For 13 crystals of space group P4/mmm, the following table gives the densities of states near the Fermi level as calculated with PBE+SOC in GPAW. The atomic positions and cell shapes were relaxed in advance, using PBEsol. The mean atomic mass is included for reference and follows from the formula alone.

| crystal | DOS within 0.2 eV of the Fermi level (states/eV per atom) | mean atomic mass (u) |
|---|---|---|
| TaNbRu2 | 0.86 | 119 |
| TiRu2W | 0.73 | 108 |
| GaInP2 | 0.54 | 62 |
| GaInSb2 | 0.51 | 107 |
| CdSiSb2 | 0.47 | 96 |
| Ti3NbN4 | 0.41 | 37 |
| ZrTi3N4 | 0.41 | 36 |
| HfTi3N4 | 0.41 | 47 |
| HfMoC2 | 0.40 | 75 |
| HfWC2 | 0.36 | 97 |
| TaNbC2 | 0.34 | 74 |
| InAg2Sn | 0.32 | 112 |
| NbAlRu2 | 0.31 | 81 |

The density of states near the Fermi level ranges from 0.31 states/eV per atom for NbAlRu2 up to 0.86 states/eV per atom for TaNbRu2. The mean atomic mass does not follow the density of states near the Fermi level in any obvious way across this set of crystals. On average, the density of states near the Fermi level is 0.63 states/eV per atom for the 3 crystals that contain ruthenium and 0.42 states/eV per atom for the rest.